Listed here are density and mean nearest-neighbour distance for 9 crystals of two elements. They were obtained from calculations with VASP 6.6.1 at the PBEsol level.

\begin{tabular}{lrrr}
\hline
crystal & structure & density (g/cm³) & mean nearest-neighbour distance (Å) \\
\hline
Ga3Hg & P6\_3/mmc & 8.7 & 2.9658 \\
IrRu3 & R-3m & 15.2 & 2.6575 \\
LaAs2 & Cmce & 6.6 & 2.7434 \\
MnNi7 & Cmmm & 9.1 & 2.4487 \\
Zn3Ag & Imm2 & 8.6 & 2.6945 \\
Al3Mo2 & Fmmm & 5.8 & 2.6643 \\
RuO2 & P4\_2/mnm & 7.2 & 1.9338 \\
Ta5Ag3 & C2/m & 14.7 & 2.6892 \\
PtSe & NiAs type & 12.4 & 2.6490 \\
\hline
\end{tabular}

No clear dependence of the density on the mean nearest-neighbour distance can be read from the table. The mean nearest-neighbour distance of Al3Mo2 (2.6643 Å) is close to that of PtSe (2.6490 Å), while their densities differ markedly: 5.8 g/cm³ against 12.4 g/cm³.